I used CP2K with PBE to calculate the band gaps of 7 crystals of space group Pm-3m. The table collects the results. No calculation was needed for the mean atomic mass, since the formula fixes it.

| crystal | band gap (eV) | mean atomic mass (u) |
|---|---|---|
| Li8S3O | 3.1 | 14 |
| BaSr3O4 | 2.6 | 58 |
| Li8Se3O | 2.4 | 26 |
| Li8Te3O | 1.4 | 38 |
| AlIn3N4 | 0.3 | 53 |
| In | 0.0 | 115 |
| TaNb3C4 | 0.0 | 63 |

Where the band gap is larger, the mean atomic mass tends to be lower. The tendency does not hold for BaSr3O4 and Li8Te3O. The band gap of BaSr3O4 is larger (2.6 eV against 1.4 eV), but its mean atomic mass (58 u) is higher than that of Li8Te3O (38 u).

For the crystals that contain oxygen, 4 in all, the band gap averages 2.4 eV, while the others average 0.1 eV. For Li8S3O 3.1 eV, Li8Se3O 2.4 eV, Li8Te3O 1.4 eV, I find the band gap falling with each step down the group. Band gaps calculated with PBE are usually smaller than measured ones.